Calculated minimum direct gap and mean nearest-neighbour distance of 10 crystals of two elements. Method MS0, program VASP. Mean atomic mass follows from the formula, not from the calculations.

| crystal | structure | minimum direct gap (eV) | mean atomic mass (u) | mean nearest-neighbour distance (Å) |
|---|---|---|---|---|
| BeO | P4_2/mnm | 8.265 | 13 | 1.61 |
| SiO2 | rutile | 6.450 | 20 | 1.76 |
| Y2O3 | P-3m1 | 5.132 | 45 | 2.27 |
| SiGe | zinc blende | 2.710 | 50 | 2.40 |
| SnS2 | I-42d | 2.477 | 61 | 2.41 |
| Y2Se3 | P-3m1 | 2.183 | 83 | 2.86 |
| AlSe | I4/mmm | 1.921 | 53 | 2.47 |
| WO3 | ReO3 type | 1.881 | 58 | 1.90 |
| CdTe | zinc blende | 0.952 | 120 | 2.83 |
| MoSi2 | P6_222 | 0.729 | 51 | 2.55 |

Mostly, a crystal with a higher mean atomic mass has a smaller minimum direct gap. Y2Se3 and MoSi2 go against this. Y2Se3 has the higher mean atomic mass (83 u against 51 u) but a larger minimum direct gap (2.183 eV against 0.729 eV). SnS2 and AlSe are a further exception: SnS2 has the higher mean atomic mass (61 u against 53 u), yet its minimum direct gap is larger (2.477 eV against 1.921 eV). Minimum direct gap is largest for BeO (8.265 eV) and smallest for MoSi2 (0.729 eV).